# Crystals that contain thallium, density, band gap and mean nearest-neighbour distance

The table lists the density, band gap and mean nearest-neighbour distance of 11 crystals that contain thallium, calculated with PBE in Quantum ESPRESSO. Unlike the other columns, the mean atomic mass is fixed by the chemical formula.

```
crystal             density (g/cm³)  band gap (eV)  mean atomic mass (u)  mean nearest-neighbour distance (Å)
Be2TlBO3F2 (R32)               4.47           4.58                    35                               1.6270
TlClO4 (F-43m)                 4.25           4.56                    51                               1.7733
TlAsF6 (R-3)                   4.22           4.48                    49                               1.9317
TiTl2F6 (P-3m1)                6.02           4.16                    63                               2.1520
AlTlCl4 (I4/mcm)               3.83           3.62                    62                               2.5367
CsTl3Pb4Br12 (Pm)              5.51           2.69                   127                               3.0796
KTlF3 (Fm-3m)                  4.56           1.75                    60                               2.4748
GaInTl2Se4 (I-42m)             6.58           0.68                   114                               2.7211
CaTl3 (Cu3Au type)             9.33           0.00                   163                               3.4514
Tl2CO (P3m1)                   9.44           0.00                   109                               2.3018
Sc2TlBi3 (P-6m2)               8.23           0.00                   154                               3.0465
```

- In the table, Tl2CO has the highest density, at 9.44 g/cm³, and AlTlCl4 has the lowest density, at 3.83 g/cm³.
- Crystals with a higher density mostly have a smaller band gap.
- Be2TlBO3F2 and AlTlCl4 run against this tendency. Be2TlBO3F2 has the higher density, 4.47 g/cm³ against 3.83 g/cm³, but its band gap, 4.58 eV, is larger than the 3.62 eV of AlTlCl4.
- Mean density: 4.82 g/cm³ for the 4 crystals that contain fluorine, 6.74 g/cm³ for the rest.

Calculated with PBE, band gaps usually come out smaller than measured.